### Data brief: distance to the site's neighbours, change in volume per atom and density of states near the Fermi level of point defects in crystals that contain silver

Calculations with PBEsol in SIESTA 5.4.2 gave the distance to the site's neighbours, change in volume per atom and density of states near the Fermi level of 7 point defects in crystals that contain silver, which are listed in the table.

| crystal | crystal structure | defect | mean distance to neighbours (Å) | change in volume (%) | DOS within 0.4 eV of the Fermi level (states/eV per atom) |
|---|---|---|---|---|---|
| In2Ag | I4/mcm | 25% Cd | 3.322 | -2.4 | 0.4 |
| SrAg2 | Imma | 25% La | 3.507 | -1.3 | 0.5 |
| CoAgAs4 | R-3m | 25% Ge | 2.745 | -1.2 | 0.5 |
| Al4Ag3 | I4/mmm | 6.67% Au | 2.881 | 0.2 | 0.3 |
| Al3Cu3AgPt5 | P2/m | 10% Au | 2.739 | 0.8 | 0.3 |
| VAgSeO | Pmm2 | 25% N | 1.826 | 1.3 | 0.4 |
| Al2CuAg | Pmm2 | 25% In | 2.871 | 4.0 | 0.3 |

Crystals with a larger change in volume per atom mostly had a smaller distance to the site's neighbours. Against this, Al2CuAg with 25% In had a larger change in volume per atom than Al3Cu3AgPt5 with 10% Au (4.0 % and 0.8 %), while its distance to the site's neighbours was larger (2.871 Å and 2.739 Å). The largest change in volume per atom in the table belonged to Al2CuAg with 25% In (4.0 %), the smallest to In2Ag with 25% Cd (-2.4 %). The 3 crystals that contain aluminium had a mean change in volume per atom of 1.7 %. The others had a mean of -0.9 %.